Calculated lattice parameter a and density of states near the Fermi level for crystals of space group R-3m that contain silicon

The table below gives the lattice parameter a and density of states near the Fermi level of 15 crystals of space group R-3m that contain silicon, calculated with PBE in SIESTA. The mean atomic mass follows from the formula of each crystal and was not calculated.

| crystal | a (Å) | mean atomic mass (u) | DOS within 0.2 eV of the Fermi level (states/eV per atom) |
|---|---|---|---|
| Li2Si | 4.37 | 13.99 | 0.184 |
| TiSiN2 | 2.79 | 25.99 | 0.146 |
| CaSi2 | 3.85 | 32.08 | 0.231 |
| TiNiSi4 | 3.68 | 36.48 | 0.368 |
| CoNiSi4 | 3.82 | 38.33 | 0.194 |
| CoCuSi4 | 3.90 | 39.14 | 0.288 |
| ZrNiSi4 | 3.71 | 43.71 | 0.293 |
| FeRuSi4 | 3.73 | 44.88 | 0.572 |
| NiRuSi4 | 3.91 | 45.35 | 0.356 |
| NiPdSi4 | 3.97 | 46.24 | 0.343 |
| MgSiAs2 | 3.70 | 50.56 | 0.414 |
| PdRuSi4 | 4.07 | 53.30 | 0.370 |
| NiPtSi4 | 4.01 | 61.02 | 0.336 |
| IrRuSi4 | 3.87 | 67.61 | 0.421 |
| TiTaSi2 | 3.61 | 71.25 | 0.620 |

In most cases, going to a crystal with a higher mean atomic mass also brings a higher density of states near the Fermi level. A counterexample is NiPtSi4, which has a higher mean atomic mass than FeRuSi4 (61.02 u against 44.88 u) and still a density of states near the Fermi level that is lower (0.336 states/eV per atom against 0.572 states/eV per atom). ZrNiSi4 and TiNiSi4 form another exception. ZrNiSi4 has the higher mean atomic mass (43.71 u against 36.48 u), yet its density of states near the Fermi level is lower, with 0.293 states/eV per atom compared with 0.368 states/eV per atom for TiNiSi4.